# Films with (100) faces that contain silicon: density of states near the Fermi level, work function and mean nearest-neighbour distance

Below are the density of states near the Fermi level, work function and mean nearest-neighbour distance of 9 films with (100) faces that contain silicon. The values come from r2SCAN calculations done in the unnamed plane-wave code, not from measurement.

```
crystal               crystal structure                     film  DOS within 0.2 eV of the Fermi level (states/eV per atom)  work function (eV)  mean nearest-neighbour distance (Å)
Y2AlSi2(100)                       Immm                    6.1 Å                                                      0.648                 3.7                                2.682
Ni2SiGe(100)                       P2_1                    9.1 Å                                                      0.342                 4.7                                2.327
Ta2Pt6Si3Ge(100)                      –   8 Å, Ta at the surface                                                      0.358                 4.7                                2.481
TiSi(100)                          Pnma                   13.1 Å                                                      0.465                 2.9                                2.457
TiSiGe(100)                        C2/c                    6.4 Å                                                      0.582                 4.3                                2.559
HfCoNiSi2(100)                    I-4m2                    3.7 Å                                                      0.543                 4.4                                2.233
Hf2Si(100)                            –  10 Å, Hf at the surface                                                      0.641                 2.9                                2.683
La2Co2SiSn(100)                       –   8 Å, Sn at the surface                                                      0.549                 3.0                                2.491
Ta2Ni5Pd5Si5Ge3(100)                  –   8 Å, Ta at the surface                                                      0.495                 4.4                                2.365
```

The density of states near the Fermi level ranges from 0.342 states/eV per atom for Ni2SiGe(100) to 0.648 states/eV per atom for Y2AlSi2(100). The density of states near the Fermi level and the mean nearest-neighbour distance broadly follow each other in this table: where one is higher, the other is mostly larger. An example that does not fit is HfCoNiSi2(100), whose density of states near the Fermi level (0.543 states/eV per atom) is higher than that of Ta2Pt6Si3Ge(100) (0.358 states/eV per atom), although its mean nearest-neighbour distance (2.233 Å) is smaller than that of Ta2Pt6Si3Ge(100) (2.481 Å).